A look at crystals that contain yttrium through their mean nearest-neighbour distance, elastic constant C12 and elastic constant C44

The table below lists the mean nearest-neighbour distance, elastic constant C12 and elastic constant C44 of 8 crystals that contain yttrium, all calculated with r2SCAN in VASP.

| crystal | structure | mean nearest-neighbour distance (Å) | C12 (GPa) | C44 (GPa) |
|---|---|---|---|---|
| YAl | CsCl type | 3.119 | 56 | 71.4 |
| YAs | rock salt | 2.913 | 27 | 45.4 |
| YAgGe | P-62m | 2.807 | 49 | 65.4 |
| YH2 | fluorite | 2.251 | 60 | 74.7 |
| YF3 | ReO3 type | 2.175 | 12 | 9.6 |
| Sr2YFeO6 | Fm-3m | 2.080 | 83 | 53.4 |
| YCuO3 | cubic perovskite | 2.030 | 117 | 77.0 |
| YGaN2 | P3m1 | 2.026 | 87 | 25.8 |

No crystal here exceeds YAl in mean nearest-neighbour distance, which reaches 3.119 Å, and none falls below YGaN2, at 2.026 Å. Crystals with a higher elastic constant C12 tend to have a smaller mean nearest-neighbour distance. One exception is YAl. Its elastic constant C12 of 56 GPa is higher than the 12 GPa of YF3, but its mean nearest-neighbour distance, at 3.119 Å, is larger than that of YF3, at 2.175 Å.